### Calculated volume per atom, extinction coefficient at 589 nm and band gap of crystals that contain silicon

We calculate the volume per atom, extinction coefficient at 589 nm and band gap of 9 crystals that contain silicon. We use r2SCAN and run the calculations in VASP 6.6.1. The table below shows the results. Mean atomic mass is a property of the formula. It is not an output of the calculations.

| crystal | structure | volume per atom (Å³) | extinction coefficient at 589 nm | mean atomic mass (u) | band gap (eV) |
|---|---|---|---|---|---|
| FeRuSi4 | Pmma | 13.296 | 1.57 | 45 | 0.0 |
| Si3Sn3P8 | Pm | 23.585 | 1.00 | 49 | 0.0 |
| Mg2Si | antifluorite | 21.113 | 0.03 | 26 | 0.4 |
| ZnCu2SiSe4 | I-42m | 21.129 | 0.50 | 67 | 0.8 |
| SiSn6O8 | F-43m | 18.528 | 0.01 | 58 | 1.7 |
| SiPb6O8 | F-43m | 20.112 | 0.00 | 93 | 2.6 |
| Zn2SiO4 | I-42d | 11.368 | 0.00 | 32 | 3.4 |
| ZnSiO3 | R3c | 8.399 | 0.00 | 28 | 4.5 |
| MgSiO3 | Cmcm | 8.104 | 0.00 | 20 | 6.0 |

- The mean extinction coefficient at 589 nm is 0.00 for the 5 crystals that contain oxygen and 0.78 for all others.
- The table shows a trend. The band gap is usually smaller in crystals whose extinction coefficient at 589 nm is higher.
- Mg2Si has an extinction coefficient at 589 nm of 0.03 and a band gap of 0.4 eV. ZnCu2SiSe4 has a higher extinction coefficient at 589 nm, 0.50. Its band gap, 0.8 eV, is nonetheless larger. This pair goes against the trend.